Values of maximum gap near the Fermi level and change in volume per atom for a set of point defects in crystals that contain aluminium

We look at 15 point defects in crystals that contain aluminium in this table. The columns hold the maximum gap near the Fermi level and change in volume per atom. Every value was calculated with VASP using PBEsol.

| crystal | crystal structure | defect | max. gap near the Fermi level (eV) | change in volume (%) |
|---|---|---|---|---|
| Sc4AlN5 | R-3m | 6.67% Si | 0.2 | 6.218 |
| Sc2Al2In3N7 | R3m | 14.3% O | 0.5 | 2.892 |
| Al2GaInN4 | Pm | 25% Ge | 1.3 | 2.535 |
| AlGa2N3 | Immm | 16.7% C | 0.3 | 2.185 |
| AlGaIn3P5 | Imm2 | 10% Se | 0.8 | 2.154 |
| AlInCu2O4 | P-3m1 | Zn-doped, cell of 32 atoms | 0.7 | 2.136 |
| Sc5AlN6 | P2/m | Cd-doped, cell of 24 atoms | 0.5 | 1.421 |
| Al5InN6 | P3m1 | 6.67% Mg | 1.9 | 0.789 |
| AlGa4InP6 | P3m1 | Ti-doped, cell of 36 atoms | 0.5 | 0.636 |
| ScAl2N3 | Immm | B-doped, cell of 30 atoms | 1.4 | 0.516 |
| Al2B3N5 | Cm | Ge-doped, cell of 30 atoms | 2.5 | 0.496 |
| Al3Ga3InP7 | Cm | 16.7% Ge | 1.1 | 0.143 |
| Al4SbAs3 | Cm | Ga-doped, +1.2% biaxial strain in the (10-10) plane, cell of 32 atoms | 0.2 | -0.023 |
| InAlSb2 | P3m1 | Sn-doped, cell of 36 atoms | 0.3 | -0.089 |
| AlGa3P4 | P-4m2 | 8.33% Zn | 1.4 | -0.241 |

In this table, knowing the change in volume per atom of a crystal tells you little about its maximum gap near the Fermi level. The two are not clearly linked.